This table lists the density and formation energy of 14 crystals of space group R3m that contain arsenic, as calculated with SevenNet-l3i5 in SevenNet. The column for mean atomic mass is derived from the formula alone.

```
crystal       density (g/cm³)  formation energy (eV/atom)  mean atomic mass (u)
Al2AsP                  3.015                     -0.5722                 39.96
AlGa4AsP4               3.932                     -0.4486                 50.47
Al2Ga3As4P              4.277                     -0.4255                 59.38
Al3Ga2Sb2As3            4.377                     -0.3012                 68.87
AlIn3As2P2              4.582                     -0.2851                 72.90
Ga7As5P2                4.806                     -0.3645                 66.04
GaIn3As2P2              4.888                     -0.2452                 78.25
In5As2P3                4.900                     -0.2277                 81.69
Al2In3Sb3As2            4.904                     -0.1737                 91.35
ZnGeAs2                 5.031                     -0.1207                 71.96
Ga2SbAs                 5.262                     -0.2195                 84.03
ZnSnAs2                 5.264                     -0.1643                 83.48
In2SbAs                 5.348                     -0.1563                106.58
Sb3As5                  5.877                     -0.0024                 92.49
```

The highest density in the table belongs to Sb3As5 (5.877 g/cm³), the lowest to Al2AsP (3.015 g/cm³). In most cases, the crystals whose formation energy is higher also have a higher density. Not every pair follows this. For ZnGeAs2, the formation energy is higher than for ZnSnAs2 (-0.1207 eV/atom against -0.1643 eV/atom), but the density is lower (5.031 g/cm³ against 5.264 g/cm³).